## Point defects in crystals that contain silicon: calculated change in volume per atom and distance to the site's neighbours

For 12 point defects in crystals that contain silicon, the table reports the change in volume per atom and distance to the site's neighbours. All entries come from r2SCAN calculations that we run in GPAW.

```
crystal   crystal structure                      defect  change in volume (%)  mean distance to neighbours (Å)
WSi3C4                 P3m1                    16.7% Al                  2.07                           1.9928
Ge2SiN4              P2_1/m  In-doped, cell of 28 atoms                  3.47                           2.0334
Si4SnC5                P3m1  In-doped, cell of 40 atoms                 -0.17                           2.1301
CoSi2              fluorite  Pt-doped, cell of 24 atoms                  1.75                           2.3685
Si3Ge                 P-4m2  As-doped, cell of 32 atoms                  0.03                           2.4351
SiGe7                   R3m  Al-doped, cell of 32 atoms                  0.33                           2.4495
Si5Ge                    Cm                      25% Sb                  1.66                           2.5780
SiSn                  P-3m1                       25% P                  0.70                           2.5961
VSi2                 P6_422                    16.7% Ti                  1.79                           2.6036
NaAlSi               P4/nmm  Ge-doped, cell of 24 atoms                  0.29                           2.6057
SiGe3                 P-6m2                    16.7% In                  5.22                           2.6342
Ti3TaSi4               Pmmm                    16.7% Zr                  2.81                           2.8777
```

The largest change in volume per atom belongs to SiGe3 with 16.7% In (5.22 %) and the smallest change in volume per atom to In-doped Si4SnC5 (-0.17 %). In this set, the distance to the site's neighbours does not follow the change in volume per atom in any evident way.